## Formation energy, Fermi velocity and density of states near the Fermi level of crystals with the Heusler structure

The formation energy, Fermi velocity and density of states near the Fermi level of 10 crystals with the Heusler structure were calculated with PBEsol, using GPAW, and are collected in the table. Unlike the other quantities, the mean atomic mass is obtained from the formula rather than from the calculations.

```
crystal	formation energy (eV/atom)	mean atomic mass (u)	mean Fermi velocity (×10⁵ m/s)	DOS within 0.2 eV of the Fermi level (states/eV per atom)
Co2ReSi	0.0435	83	1.554	1.70
ScCd2Ru	-0.0213	93	3.166	1.12
Hf2ZnRe	-0.2691	152	3.970	0.51
GaPt2W	0.0016	161	4.491	0.80
GaNi2Cu	-0.2779	63	4.904	0.58
AlGaRu2	-0.4662	75	5.069	0.82
MgScAg2	-0.3102	71	5.262	0.66
ZrNi2Sb	-0.4750	83	6.005	0.37
TaWMo2	-0.1377	139	7.325	0.45
ZnCuPt2	-0.3610	130	9.995	0.17
```

Among the entries, the highest Fermi velocity belongs to ZnCuPt2, at 9.995 ×10⁵ m/s, and the lowest to Co2ReSi, at 1.554 ×10⁵ m/s. A higher density of states near the Fermi level generally goes with a lower Fermi velocity in this set. The tendency does not hold for AlGaRu2 relative to Hf2ZnRe: with 0.82 states/eV per atom against 0.51 states/eV per atom, AlGaRu2 has the higher density of states near the Fermi level, but its Fermi velocity of 5.069 ×10⁵ m/s is higher than that of Hf2ZnRe, 3.970 ×10⁵ m/s.